### Fermi velocity and density of states near the Fermi level of crystals of space group R-3m

The following table holds calculated values. It gives the Fermi velocity and density of states near the Fermi level for 8 crystals of space group R-3m. The calculations used SCAN in VASP 6.6.1. All structures had already been relaxed with PBEsol. This is a different method from the one used for the values. Mean atomic mass comes directly from the formula. The calculations do not produce it.

```
crystal	mean Fermi velocity (×10⁵ m/s)	DOS within 0.2 eV of the Fermi level (states/eV per atom)	mean atomic mass (u)
IrRu	7.394	0.8	146.64
YScTe2	5.739	0.6	97.27
NiPt	7.509	0.4	126.89
MgSiP2	5.873	0.3	28.58
AgSbTe2	7.450	0.3	121.21
CaSi2	3.913	0.2	32.08
Cd2TeS	5.230	0.2	96.12
CaGe2	4.500	0.2	61.78
```

NiPt has the highest Fermi velocity in the table, at 7.509 ×10⁵ m/s. CaSi2 has the lowest, at 3.913 ×10⁵ m/s. Crystals with a higher mean atomic mass mostly have a higher Fermi velocity as well. Cd2TeS and MgSiP2 go against this tendency. The mean atomic mass of Cd2TeS is higher, at 96.12 u against 28.58 u. Yet its Fermi velocity is lower, at 5.230 ×10⁵ m/s against 5.873 ×10⁵ m/s.